Using the unnamed code at the r2SCAN level, we computed the shear modulus, maximum zone-centre phonon frequency without LO shift and Debye temperature of 11 crystals that contain oxygen. The table collects these results. The mean atomic mass is included for comparison. It is taken from the formula and does not depend on the calculations.

```
crystal           structure  shear modulus (GPa)  max. phonon at Γ, no LO shift (cm⁻¹)  mean atomic mass (u)  elastic Debye temperature (K)
TiGeO3     cubic perovskite                 91.4                                567.01                 33.70                         638.13
ZrO2               P4_2/nmc                 71.0                                647.10                 41.07                         510.86
NbO2                 I4_1/a                 91.4                                776.65                 41.63                         578.88
WMoO6                P4/mmm                130.4                               1011.49                 46.97                         662.41
Y2HfGeO7                 Cm                 41.4                                901.89                 49.18                         374.33
SiGePb2O8              Cmm2                 86.8                                784.91                 53.59                         490.34
Lu2AlGaO6                R3                 89.7                                716.58                 54.26                         490.01
SrSn2PbO6            P4/mmm                 97.1                                753.50                 62.82                         492.52
ZnCdPbO4               Pmma                 44.1                                606.06                 64.14                         332.65
La4CdS6O             P6_3mc                 31.4                                375.45                 73.03                         285.17
WPbO4              I4_1/amd                 16.5                                954.39                 75.84                         195.89
```

- In most cases, the crystal with the higher shear modulus also has the higher Debye temperature.
- Compare Lu2AlGaO6 with ZrO2. Although Lu2AlGaO6 has the higher shear modulus of the two (89.7 GPa against 71.0 GPa), its Debye temperature of 490.01 K is lower than the 510.86 K of ZrO2.
- Of the crystals in the table, WMoO6 has the highest shear modulus, 130.4 GPa, and WPbO4 has the lowest, 16.5 GPa.